### Density, volume per atom and band gap of crystals that contain tungsten, calculated values

For 14 crystals that contain tungsten, we calculated the density, volume per atom and band gap with GFN1-xTB, using tblite. The results are given below. Mean atomic masses are obtained from the formula and are not results of the calculations.

<table>
<tr><th>crystal</th><th>density (g/cm³)</th><th>mean atomic mass (u)</th><th>volume per atom (Å³)</th><th>band gap (eV)</th></tr>
<tr><td>VW3S8 (Imm2)</td><td>7.19</td><td>71.58</td><td>16.528</td><td>0.000</td></tr>
<tr><td>TaW2MoS8 (P1)</td><td>7.45</td><td>75.09</td><td>16.728</td><td>0.000</td></tr>
<tr><td>NbW3S8 (Pmm2)</td><td>7.38</td><td>75.08</td><td>16.891</td><td>0.000</td></tr>
<tr><td>WS2 (P6_3/mmc)</td><td>8.04</td><td>82.65</td><td>17.078</td><td>1.847</td></tr>
<tr><td>TiW2MoS8 (Pmm2)</td><td>6.21</td><td>64.00</td><td>17.121</td><td>0.000</td></tr>
<tr><td>TaWMo2S8 (Pmm2)</td><td>6.55</td><td>67.76</td><td>17.182</td><td>0.000</td></tr>
<tr><td>WS2 (Pnma)</td><td>7.68</td><td>82.65</td><td>17.866</td><td>0.000</td></tr>
<tr><td>W3MoSe4S4 (Pmm2)</td><td>8.40</td><td>90.97</td><td>17.985</td><td>1.349</td></tr>
<tr><td>ZrW3S8 (P-6m2)</td><td>6.89</td><td>74.94</td><td>18.051</td><td>0.175</td></tr>
<tr><td>ReW3Se6S2 (Pm)</td><td>9.68</td><td>106.31</td><td>18.232</td><td>0.000</td></tr>
<tr><td>W3MoSe5S3 (P3m1)</td><td>8.62</td><td>94.88</td><td>18.273</td><td>0.687</td></tr>
<tr><td>WMoSe4 (C2/m)</td><td>8.53</td><td>99.28</td><td>19.327</td><td>1.264</td></tr>
<tr><td>ZrW3Se8 (Pmm2)</td><td>8.83</td><td>106.21</td><td>19.979</td><td>0.000</td></tr>
<tr><td>WMoSe6 (P4cc)</td><td>5.95</td><td>94.20</td><td>26.301</td><td>0.355</td></tr>
</table>

The largest volume per atom in the set belongs to WMoSe6, at 26.301 Å³, while VW3S8 has the smallest volume per atom, at 16.528 Å³. Crystals with a larger volume per atom tend to have a higher mean atomic mass as well. Compared with TaW2MoS8, TaWMo2S8 has a larger volume per atom (17.182 Å³ against 16.728 Å³) but a lower mean atomic mass (67.76 u against 75.09 u), contrary to the trend. WMoSe6 and ReW3Se6S2 likewise do not follow the tendency. The volume per atom is larger for WMoSe6 (26.301 Å³) than for ReW3Se6S2 (18.232 Å³), whereas the mean atomic mass is lower for WMoSe6 (94.20 u) than for ReW3Se6S2 (106.31 u). The volume per atom of ZrW3S8 (18.051 Å³) is close to that of W3MoSe5S3 (18.273 Å³), whereas their mean atomic mass differs clearly, 74.94 u compared with 94.88 u.